Data for crystals that contain palladium: calculated maximum zone-centre phonon frequency without LO shift and elastic constant C13

We calculated the maximum zone-centre phonon frequency without LO shift and elastic constant C13 of 8 crystals that contain palladium with MEAM. The calculations were run in LAMMPS 22 Jul 2025, and the results are collected in the table below.

```
crystal,structure,"max. phonon at Γ, no LO shift (cm⁻¹)",C13 (GPa)
Pd4Mo,I4/m,224.2,191
AlPd8,I4/mmm,228.7,173
Ni5Pd3,I4/mmm,274.6,157
NiPd5,P-3m1,225.7,140
Ni2Pd,P-3m1,253.9,118
Ni2Pd,CdI2 type,253.9,118
NiPd,P-3m1,258.0,117
Ni6Pd,R-3,275.1,110
```

As a rule, crystals with a higher maximum zone-centre phonon frequency without LO shift have a lower elastic constant C13, though the tendency is not strict. Compare Ni5Pd3 with Ni2Pd (P-3m1): the maximum zone-centre phonon frequency without LO shift of Ni5Pd3 is higher (274.6 cm⁻¹ against 253.9 cm⁻¹), while its elastic constant C13 is higher (157 GPa against 118 GPa). This runs against the tendency. The highest maximum zone-centre phonon frequency without LO shift in the table belongs to Ni6Pd (275.1 cm⁻¹). The lowest maximum zone-centre phonon frequency without LO shift belongs to Pd4Mo (224.2 cm⁻¹). The maximum zone-centre phonon frequency without LO shift hardly differs between Ni5Pd3 and Ni6Pd, at 274.6 cm⁻¹ and 275.1 cm⁻¹. Their elastic constants C13, 157 GPa and 110 GPa, differ clearly.